**Distance to the site's neighbours, change in volume per atom and density of states near the Fermi level calculated for point defects in crystals that contain boron**

The following table gathers 9 point defects in crystals that contain boron. For each of them, the distance to the site's neighbours, change in volume per atom and density of states near the Fermi level were obtained by calculation with LDA in VASP 6.6.1.

| crystal | crystal structure | defect | mean distance to neighbours (Å) | change in volume (%) | DOS within 0.4 eV of the Fermi level (states/eV per atom) |
|---|---|---|---|---|---|
| Re2B | I4/mcm | Cr-doped, cell of 24 atoms | 2.642 | -1.207 | 0.5 |
| TaB2 | P6/mmm | 25% Nb | 2.415 | 0.131 | 0.3 |
| WB3 | R-3m | 25% V | 2.275 | -1.913 | 0.1 |
| WB2 | P6_3/mmc | 12.5% Ga | 2.101 | 10.724 | 0.4 |
| Al5BP2N4 | P3m1 | S-doped, cell of 48 atoms | 1.998 | -0.146 | 0.2 |
| Ru2B3 | P6_3/mmc | 5.56% C | 1.790 | -0.190 | 0.3 |
| ScB2 | P6/mmm | N-doped, cell of 24 atoms | 1.775 | -2.039 | 0.3 |
| MgTiB4 | P6/mmm | 2.78% C | 1.669 | -0.495 | 0.2 |
| WMoB4 | R3m | 25% C | 1.664 | -1.161 | 0.4 |

If one sorts the table by change in volume per atom, the distance to the site's neighbours shows no clear pattern along the list.